Density of states near the Fermi level and net spin moment per atom computed for a set of crystals that contain sulfur

The table lists the density of states near the Fermi level and net spin moment per atom of 12 crystals that contain sulfur, calculated with r2SCAN in VASP. The structures were not relaxed with the method used here but with PBE+D3(BJ). The mean atomic mass is not a result of the calculations but follows from the formula.

| crystal | structure | mean atomic mass (u) | DOS within 0.2 eV of the Fermi level (states/eV per atom) | net moment per atom (μB) |
|---|---|---|---|---|
| Fe4Te3S | Pmm2 | 80 | 0.62 | 1.202 |
| Fe4Te3S | P4mm | 80 | 0.67 | 1.127 |
| NbReS4 | P-6m2 | 68 | 0.56 | 0.079 |
| VCrS4 | P-6m2 | 39 | 0.14 | 0.156 |
| Fe4Te3S | Amm2 | 80 | 0.59 | 1.223 |
| ReWSe2S2 | P-6m2 | 99 | 0.31 | 0.128 |
| TiWTe2S2 | P-6m2 | 92 | 0.62 | 0.033 |
| TiReSe2S2 | P-6m2 | 76 | 0.51 | 0.159 |
| VWTe2S2 | P-6m2 | 92 | 0.28 | 0.166 |
| VSn2S6 | P-3m1 | 53 | 0.28 | 0.111 |
| NbReSe2S2 | P3m1 | 84 | 0.59 | 0.086 |
| NbReSe3S | P3m1 | 91 | 0.52 | 0.011 |

Among these crystals, the net spin moment per atom is largest for Fe4Te3S (Amm2) (1.223 μB) and smallest for NbReSe3S (0.011 μB). In this set, the net spin moment per atom does not follow the mean atomic mass in any clear way. For the 3 crystals that contain iron, the mean net spin moment per atom is 1.184 μB, against 0.103 μB for the rest.